**Worked example: band gap and electron affinity of sheets that contain phosphorus**

The table below lists the band gap and electron affinity of 10 sheets that contain phosphorus, all calculated with HSEsol in VASP 6.6.1. We did not relax the structures again, since they had already been relaxed with PBEsol.

```
crystal  band gap (eV)  electron affinity (eV)
VPC2             0.667                     6.2
AlGaPBr          0.952                     4.8
GeSnPBr          1.227                     4.3
Al2PBr           1.005                     4.2
BP               1.339                     4.1
GeSnPI           1.438                     4.0
SnPHSe3          2.001                     3.8
SnPHS3           2.788                     3.5
P2Se3            2.615                     3.4
SnPHO3           5.101                     1.7
```

The electron affinity ranges from 1.7 eV for SnPHO3 to 6.2 eV for VPC2. In most cases, the crystal with the larger electron affinity has the smaller band gap. A counterexample is found in GeSnPBr and Al2PBr: 4.3 eV against 4.2 eV in electron affinity, so GeSnPBr has the larger electron affinity, but 1.227 eV against 1.005 eV in band gap, so its band gap is larger. If we take only the 3 crystals that contain hydrogen, we find a mean electron affinity of 3.0 eV, compared with 4.4 eV for all others.